### Comparing films with (101) faces by work function and surface energy

The table brings together 16 films with (101) faces and their work function and surface energy, every figure the result of a calculation with PBEsol, run in GPAW.

```
crystal        crystal structure    film  work function (eV)  surface energy (J/m²)
Hf2Ge(101)                I4/mcm  10.3 Å                3.60                  2.193
Zr2Fe(101)                I4/mcm   6.3 Å                3.87                  2.046
CoMo2(101)                I4/mcm   7.4 Å                4.67                  3.335
WSi2(101)                 I4/mmm  14.8 Å                5.08                  2.415
CoSn2(101)                I4/mcm  10.2 Å                4.39                  0.951
CoNiSi4(101)              P4/mmm   6.2 Å                5.06                  1.491
RbIn2Au4(101)             I4/mcm  12.1 Å                3.26                  0.700
ZnIn2(101)                I4/mcm   4.2 Å                4.11                  0.644
TlNi2S2(101)              I4/mmm   7.1 Å                4.86                  0.490
RuSn2(101)                I4/mcm   6.4 Å                4.51                  1.183
Zr2Au(101)                I4/mmm  12.6 Å                3.40                  1.945
InBi(101)                 P4/nmm   3.5 Å                4.20                  0.480
In(101)                   I4/mmm   8.1 Å                3.95                  0.417
Ta2Be(101)                I4/mcm   9.4 Å                4.15                  3.091
BaRu2As2(101)             I4/mmm   7.8 Å                4.22                  1.422
AlPt3(101)                I4/mcm   8.9 Å                5.25                  1.972
```

Plotting the work function against the surface energy for these crystals would give a scatter with no clear trend. For work function, AlPt3(101) sits at the upper end of the table with 5.25 eV and RbIn2Au4(101) at the lower end with 3.26 eV.